CP2K was used with rev-vdW-DF2 to calculate band gap, Debye temperature and volume per atom. The calculations cover 7 crystals that contain calcium. The table below gives the results. The chemical formula alone gives the mean atomic mass. It is listed for reference, not as a calculated result.

```
crystal,structure,band gap (eV),mean atomic mass (u),elastic Debye temperature (K),volume per atom (Å³)
Rb2Ca2BrCl5,Cmmm,4.53,51,240.16,31.701
CaGeO3,cubic perovskite,0.20,32,728.92,10.885
CaTe,rock salt,1.47,84,252.12,32.132
SrCaAsCl,Pmmm,0.00,60,302.98,28.683
CaHfAs2,R-3m,0.00,92,319.63,22.801
CaAl2,cubic Laves,0.00,31,483.70,21.364
CaO,rock salt,3.67,28,665.73,14.001
```

Of all crystals in the table, CaGeO3 has the highest Debye temperature, with 728.92 K. Rb2Ca2BrCl5 has the lowest, with 240.16 K. As a rule, the volume per atom is smaller in crystals whose Debye temperature is higher. The tendency does not hold for every pair. For CaTe, the Debye temperature is higher than for Rb2Ca2BrCl5 (252.12 K and 240.16 K), but the volume per atom is larger (32.132 Å³ and 31.701 Å³).